Crystals that contain silicon and their calculated formation energy, minimum direct gap and effective electron mass

The table lists the formation energy, minimum direct gap and effective electron mass of 7 crystals that contain silicon, as calculated with rSCAN in VASP. No calculation is required for the mean atomic mass, which is determined by the formula.

| crystal | formation energy (eV/atom) | minimum direct gap (eV) | electron mass (mₑ) | mean atomic mass (u) |
|---|---|---|---|---|
| Ti3Si5C8 (P-4) | −0.22 | 1.310 | 0.68 | 23.8 |
| SiGeO4 (P2_1) | −2.40 | 5.207 | 0.53 | 27.5 |
| TiSi2GeO8 (Immm) | −2.71 | 2.110 | 1.18 | 25.4 |
| TiSiC2 (R3m) | −0.22 | 1.623 | 0.73 | 25.0 |
| Sc2Si2O7 (Fd-3m) | −3.43 | 4.370 | 1.81 | 23.5 |
| KAlSiO4 (P31c) | −3.08 | 5.202 | 0.50 | 22.6 |
| Zr3Si5C8 (P-4) | −0.14 | 0.668 | 0.50 | 31.9 |

The formation energy ranges from −3.43 eV/atom for Sc2Si2O7 to −0.14 eV/atom for Zr3Si5C8. The minimum direct gap is mostly smaller where the formation energy is higher. Against this trend, the minimum direct gap of SiGeO4 (5.207 eV) is larger than that of Sc2Si2O7 (4.370 eV), even though the formation energy of SiGeO4 (−2.40 eV/atom) is higher than that of Sc2Si2O7 (−3.43 eV/atom). When the 4 crystals that contain oxygen are taken separately, their mean formation energy is −2.91 eV/atom, against −0.19 eV/atom for all others.